Calculated bulk modulus, Poisson's ratio and Debye temperature for crystals that contain silicon

The table below lists bulk modulus, Poisson's ratio and Debye temperature for 19 crystals that contain silicon, all calculated with MACE-MPA-0 in MACE 0.3.16.

```
crystal                bulk modulus (GPa)  Poisson's ratio  elastic Debye temperature (K)
FeSi (CsCl type)                    348.3            0.300                         743.91
Zn4Si3GeO12 (R3)                    210.6            0.268                         722.43
ZrTiSiSnO8 (P-1)                    208.5            0.282                         674.81
Zr2SiN3 (P-3m1)                     242.6            0.329                         574.75
V2SiS2N2 (P-6m2)                    156.0            0.311                         567.15
W3Si4Ge2 (Fmm2)                     255.0            0.226                         547.92
TiTa2Si4Ge2 (C2)                    199.0            0.229                         534.95
Lu2Si3N4O3 (P-42_1m)                154.1            0.267                         532.29
Si3Sn3N8 (Cc)                       138.7            0.314                         487.78
ZrHfSiN4 (I2_12_12_1)               154.0            0.298                         469.46
ZrTaSiC (P4/mmm)                    171.2            0.257                         455.58
Si7Sn (P-43m)                        81.3            0.290                         433.13
FeCoSi4 (R-3m)                      162.9            0.384                         415.91
BeAg2SiO4 (Pc)                      115.2            0.349                         386.74
HfSi3Ge2C2 (Cm)                     105.7            0.322                         361.30
Pd6Si2Ge (P-6)                      160.9            0.362                         309.06
HfPt7Si8 (Pm)                       171.3            0.359                         285.29
ZrPd3Si2Ge2 (Pm)                    104.0            0.374                         254.63
SrSi2Ge2 (P-3m1)                     46.0            0.361                         216.54
```

There is a tendency for bulk modulus and Debye temperature to rise together: where the bulk modulus is higher, the Debye temperature is usually higher too. Compare HfPt7Si8 with Si3Sn3N8: HfPt7Si8 has the higher bulk modulus, 171.3 GPa against 138.7 GPa, while its Debye temperature of 285.29 K is lower than the 487.78 K of Si3Sn3N8. For the 4 entries that contain oxygen, the mean Debye temperature comes to 579.07 K. The remaining crystals average 443.82 K. FeSi has the highest Debye temperature here (743.91 K), and SrSi2Ge2 the lowest (216.54 K). Calculations like these do not show whether all of these crystals can actually be made, and some exist only on paper.